In this exercise we look at 6 crystals that contain zirconium. For each one, the band gap and mean nearest-neighbour distance were calculated with BLYP, using SIESTA 5.4.2.

```
crystal     structure  band gap (eV)  mean nearest-neighbour distance (Å)
CaZrO3         I4/mcm           3.63                                2.192
Ba2ZrTiO6       Fm-3m           2.22                                2.224
ZrMo3N4          P2/m           0.00                                2.226
Ba2ZrSnO6       Fm-3m           2.92                                2.308
ZrHfSi2S2        Imma           0.00                                2.655
SrZrNi2Sb2        R3m           0.00                                2.664
```

Reading down the mean nearest-neighbour distance column, SrZrNi2Sb2 has the largest value at 2.664 Å, and CaZrO3 has the smallest at 2.192 Å. In most rows, the band gap is smaller when the mean nearest-neighbour distance is larger. This is a tendency rather than a strict rule. A departure from this is found for Ba2ZrSnO6 and Ba2ZrTiO6. Although the mean nearest-neighbour distance of Ba2ZrSnO6 is larger (2.308 Å versus 2.224 Å), its band gap is larger (2.92 eV versus 2.22 eV). Ba2ZrTiO6 and ZrMo3N4 have almost equal mean nearest-neighbour distance, 2.224 Å and 2.226 Å. Their band gap, however, is quite different, 2.22 eV for Ba2ZrTiO6 and 0.00 eV for ZrMo3N4.